Below are 7 films with (010) faces with their electron affinity and band gap. I computed every value in VASP 6.6.1 at the HSE06+D3(BJ) level. All structures come from an earlier relaxation with PBE, and I used them as they were.

| crystal | crystal structure | film | electron affinity (eV) | band gap (eV) |
|---|---|---|---|---|
| LaBO3(010) | P2_1/m | 7.7 Å | 2.005 | 5.3 |
| Mg3ZnO4(010) | C2/m | 7.6 Å | 2.908 | 2.7 |
| Zn2CdSe2S(010) | Cm | 4.1 Å | 3.235 | 3.3 |
| Sb4Te3S3(010) | C2/m | 8.2 Å | 3.717 | 1.9 |
| GaIn2AsP2(010) | Imm2 | 8.3 Å | 3.756 | 1.7 |
| Bi3SbTe5Se(010) | Cm | 8.6 Å | 4.008 | 1.5 |
| Ga3SbAs2(010) | Imm2 | 6.3 Å | 4.333 | 0.6 |

Most crystals with a larger electron affinity come out with a smaller band gap. Compare Zn2CdSe2S(010) with Mg3ZnO4(010). With 3.235 eV against 2.908 eV, Zn2CdSe2S(010) has a larger electron affinity, yet its band gap of 3.3 eV is larger than the 2.7 eV of Mg3ZnO4(010). The electron affinity is largest for Ga3SbAs2(010), at 4.333 eV, and smallest for LaBO3(010), at 2.005 eV. I split the table into the 3 crystals that contain antimony and the others. The mean electron affinity is 4.019 eV for the first group and 2.976 eV for the second.